## Computed band gap, effective hole mass, effective electron mass and density of crystals of three elements

Calculations with PBEsol, run in VASP, gave the band gap, effective hole mass, effective electron mass and density of 9 crystals of three elements, which are listed in the table. The band gaps came from PBEsol, which usually gives values below those measured.

| crystal | structure | band gap (eV) | hole mass (mₑ) | electron mass (mₑ) | density (g/cm³) |
|---|---|---|---|---|---|
| ZrSnS4 | Imma | 0.32 | 0.6 | 0.291 | 4.05 |
| Ca3SiS | Imma | 0.60 | 0.7 | 0.685 | 2.18 |
| GaIn5P6 | P31m | 0.72 | 0.2 | 0.065 | 4.70 |
| MgSc2Se4 | spinel | 0.99 | 0.4 | 0.428 | 4.18 |
| Ba3TeO2 | I4/mmm | 1.22 | 0.3 | 0.298 | 5.20 |
| NaAgS | Cmcm | 1.65 | 0.5 | 0.409 | 4.37 |
| SrMgC4 | Cmmm | 1.71 | 1.3 | 0.491 | 2.65 |
| Na3SbO4 | P-43n | 2.27 | 3.2 | 0.402 | 3.50 |
| MgZrO3 | Cmcm | 3.04 | 1.0 | 0.413 | 4.58 |

Crystals with a higher density mostly had a smaller effective hole mass. Against this tendency, Na3SbO4 had a higher density than Ca3SiS (3.50 g/cm³ against 2.18 g/cm³) but an effective hole mass that was larger (3.2 mₑ against 0.7 mₑ).